Computed density, maximum zone-centre phonon frequency without LO shift and Young's modulus of crystals of space group Cm

UPET 0.3.1 calculations with PET-OMAD-S give the density, maximum zone-centre phonon frequency without LO shift and Young's modulus of the 9 crystals of space group Cm listed here. Unlike the other columns, the mean atomic mass is fixed by the formula alone.

```
crystal       density (g/cm³)  max. phonon at Γ, no LO shift (cm⁻¹)  mean atomic mass (u)  Young's modulus (GPa)
AlGa5N6                   5.7                                   713                    38                  261.4
ScGa4InN6                 5.8                                   675                    44                  188.8
InB5Sb5As                 6.1                                   614                    71                  131.9
Ru2MoSi4Ge2               7.3                                   438                    62                  193.1
Al2InBiP2                 4.8                                   428                    73                   74.5
Ba2Li2Cd3Sn3              6.2                                   392                    98                   45.3
Hf2Sn2TeS7                5.5                                   316                    79                   55.6
TaNb3Bi2As2              10.8                                   277                   128                  168.6
Bi2Sb2Te5Se               7.2                                   153                   138                   41.8
```

- Among these crystals, AlGa5N6 shows the highest maximum zone-centre phonon frequency without LO shift and Bi2Sb2Te5Se the lowest, with 713 cm⁻¹ and 153 cm⁻¹.
- Maximum zone-centre phonon frequency without LO shift and mean atomic mass tend to move in opposite directions across the table.
- Counter to this, the mean atomic mass of InB5Sb5As (71 u) is higher than that of Ru2MoSi4Ge2 (62 u), although InB5Sb5As has the higher maximum zone-centre phonon frequency without LO shift (614 cm⁻¹ against 438 cm⁻¹).
- The mean maximum zone-centre phonon frequency without LO shift is 286 cm⁻¹ for the 3 crystals that contain bismuth and 525 cm⁻¹ for all others.